The minimum direct gaps given here for 6 crystals of space group Cmmm were calculated, with r2SCANh as the method and VASP as the code. The relaxation of the structures was carried out with PBEsol, before the calculations reported here. No calculation was needed for the mean atomic mass, which is given by the formula.

```
crystal	minimum direct gap (eV)	mean atomic mass (u)
TiSi3O8	3.20	21.68
Mg5ZnO6	5.57	23.57
Mg5ZnS6	2.81	31.61
ZrTiO4	3.52	33.85
ZrTeO4	2.61	47.14
Mg5ZnSe6	1.88	55.06
```

At the top of the range in minimum direct gap sits Mg5ZnO6 with 5.57 eV, and at the bottom Mg5ZnSe6 with 1.88 eV. As a rule, the minimum direct gap tends to be smaller where the mean atomic mass is higher. Against the tendency, the minimum direct gap of Mg5ZnO6 is larger than that of TiSi3O8 (5.57 eV against 3.20 eV), even though Mg5ZnO6 has the higher mean atomic mass (23.57 u against 21.68 u).